Crystals with the Heusler structure: calculated density and lattice parameter a

For 15 crystals with the Heusler structure, the table shows the density and lattice parameter a. These were obtained from PET-MAD-S 1.6 calculations in UPET. The mean atomic mass depends only on the formula, not on the calculations.

| crystal | mean atomic mass (u) | density (g/cm³) | a (Å) |
|---|---|---|---|
| Ba2AuSb | 148 | 7.013 | 8.2525 |
| Sr2AuSb | 123 | 6.715 | 7.8762 |
| KNa2Sb | 52 | 3.022 | 7.6890 |
| Ca2AuSb | 100 | 6.327 | 7.4813 |
| Y2ZnCu | 77 | 5.880 | 7.0238 |
| CuAu2Bi | 167 | 14.092 | 6.7978 |
| ZnAg2Sn | 100 | 8.838 | 6.6979 |
| YInCu2 | 83 | 7.633 | 6.6029 |
| Li2AlIn | 39 | 3.746 | 6.5111 |
| LiPd2Sb | 85 | 8.879 | 6.3456 |
| Cu2AgSn | 88 | 9.374 | 6.3047 |
| LiAuPd2 | 104 | 11.352 | 6.2475 |
| TiZn2Pd | 71 | 8.274 | 6.1166 |
| ZnCuPt2 | 130 | 15.602 | 6.0459 |
| Ni2CuSn | 75 | 9.604 | 5.9177 |

- Of all crystals in the table, Ba2AuSb has the largest lattice parameter a, at 8.2525 Å. The smallest lattice parameter a belongs to Ni2CuSn, at 5.9177 Å.
- As a tendency, the lattice parameter a is smaller in crystals whose density is higher. This does not hold for every pair.
- CuAu2Bi and TiZn2Pd go against this tendency. The density of CuAu2Bi is higher, 14.092 g/cm³ against 8.274 g/cm³. Yet its lattice parameter a is larger, 6.7978 Å against 6.1166 Å.